### Computed values for crystals that contain tin: formation energies

For 16 crystals that contain tin I ran SevenNet-0+D3(BJ) calculations in SevenNet 0.13.0. The table shows the resulting formation energies. The mean atomic mass in the table is taken from the formula and is not a calculation result.

| crystal | formation energy (eV/atom) | mean atomic mass (u) |
|---|---|---|
| MgSn3O4 (I4mm) | -1.6041 | 55.55 |
| SrSnO3 (I4/mcm) | -2.3877 | 50.87 |
| Si2GeSnO8 (Cmm2) | -2.1856 | 31.29 |
| BaSrZrSnO6 (P4_2/mmc) | -2.8709 | 53.09 |
| Ti2Si3SnO12 (P1) | -2.6517 | 27.26 |
| Si3SnO8 (C2) | -2.4842 | 27.58 |
| Sr4Zr3SnO12 (P4/m) | -3.1206 | 46.74 |
| Si5SnN8 (F-43m) | -0.8468 | 26.51 |
| Sn3N4 (I-43d) | 0.1246 | 58.88 |
| SnSiO4 (P2) | -2.1180 | 35.13 |
| Sn2SeS3 (P2_1/m) | -0.5045 | 68.76 |
| SnO2 (P3_221) | -1.4242 | 50.24 |
| Hf2SiSnO8 (Pm) | -2.8689 | 52.65 |
| TiSi3Sn2O12 (P2) | -2.3899 | 31.20 |
| Si2GeSnO8 (C2) | -2.1880 | 31.29 |
| SnSiO4 (I4_1md) | -2.1418 | 35.13 |

For these entries the mean atomic mass and the formation energy look unrelated, at least without a clear trend one way or the other.